With LDA in CP2K 2026.2, the effective hole mass and mean nearest-neighbour distance were calculated for 8 crystals that contain silicon. The results are listed in the table. The column of mean atomic mass comes from the formula, not from the calculations.

```
crystal    structure  hole mass (mₑ)  mean nearest-neighbour distance (Å)  mean atomic mass (u)
SiO2            Fddd            2.21                                1.601                  20.0
SiC              R3m            0.65                                1.869                  20.0
Si3GeC2N8         Pm            1.04                                1.591                  20.9
ScVSi2O8       I-4m2            2.10                                1.677                  23.3
Si4GeC5          I-4            0.49                                1.877                  24.5
Si13C             R3            0.31                                2.172                  26.9
Si3Sb4O12      I-43d            1.52                                1.717                  40.2
CaSiAs2        I-42d            0.26                                2.469                  54.5
```

Of all entries, the effective hole mass of SiO2 is largest (2.21 mₑ). That of CaSiAs2 is smallest (0.26 mₑ). In most cases, a larger mean nearest-neighbour distance goes with a smaller effective hole mass. Exceptions may occur. Against this tendency, the effective hole mass of ScVSi2O8 (2.10 mₑ) is larger than that of Si3GeC2N8 (1.04 mₑ), although ScVSi2O8 has a larger mean nearest-neighbour distance (1.677 Å against 1.591 Å). A mean effective hole mass of 1.94 mₑ is obtained for the 3 crystals that contain oxygen. The remaining crystals give 0.55 mₑ. The mean nearest-neighbour distance is almost equal for SiO2 (1.601 Å) and Si3GeC2N8 (1.591 Å). The effective hole mass, however, is 2.21 mₑ for SiO2 and 1.04 mₑ for Si3GeC2N8.